### Defect formation energy and maximum shift of a host atom for point defects in crystals that contain aluminium

This table holds 12 point defects in crystals that contain aluminium. Its columns give the defect formation energy and maximum shift of a host atom. All values came from PET-OMat-S calculations in UPET 0.3.1.

| crystal | crystal structure | defect | defect formation energy (eV) | max. shift of a host atom (Å) |
|---|---|---|---|---|
| AlGa3InAs5 | R3m | Al-on-Ga antisite (site 2 of 3), cell of 30 atoms | -0.29 | 0.01 |
| AlGa2InSb4 | Pmm2 | Al-on-Ga antisite (site 1 of 2), −2.25% biaxial strain in the (100) plane, cell of 32 atoms | 0.00 | 0.01 |
| Al3GaIn4Se12 | R3 | Ga-on-In antisite (site 2 of 4), cell of 40 atoms | 0.22 | 0.12 |
| Ga3AlAs4 | Pm-3m | As-on-Al antisite, cell of 32 atoms | 0.69 | 0.04 |
| Ti2TaNbAl12 | Pmmm | Ta-on-Al antisite (site 1 of 6), cell of 32 atoms | 0.90 | 0.07 |
| AlP | zinc blende | P-on-Al antisite, cell of 54 atoms | 1.47 | 0.02 |
| GaAlAs2 | R3m | Ga interstitial, cell of 33 atoms | 2.69 | 0.23 |
| Al6CoRu3 | P3m1 | Al vacancy (site 2 of 6), cell of 29 atoms | 3.13 | 0.33 |
| Al4GaP5 | I-4 | P vacancy (next to 4 Al), cell of 29 atoms | 3.82 | 0.10 |
| GaAlP2 | P3m1 | Al vacancy, cell of 35 atoms | 4.96 | 0.13 |
| LaYAlGaO6 | R3 | Ga-on-La antisite, cell of 40 atoms | 5.99 | 0.40 |
| Al5GaN6 | R3 | Al vacancy (site 3 of 3), cell of 47 atoms | 9.41 | 0.22 |

We saw a tendency in the table. Where the maximum shift of a host atom was larger, the defect formation energy was mostly higher too. An exception appeared with the Ga-on-In antisite in Al3GaIn4Se12. Its maximum shift of a host atom of 0.12 Å exceeded the 0.02 Å of the P-on-Al antisite in AlP. Its defect formation energy of 0.22 eV was nonetheless lower than that of the P-on-Al antisite in AlP, which was 1.47 eV. Among the crystals that contain indium, 3 in all, the maximum shift of a host atom averaged 0.05 Å. The remaining crystals averaged 0.17 Å. The defects carried no charge. Their energies assumed atoms were exchanged with the pure elements.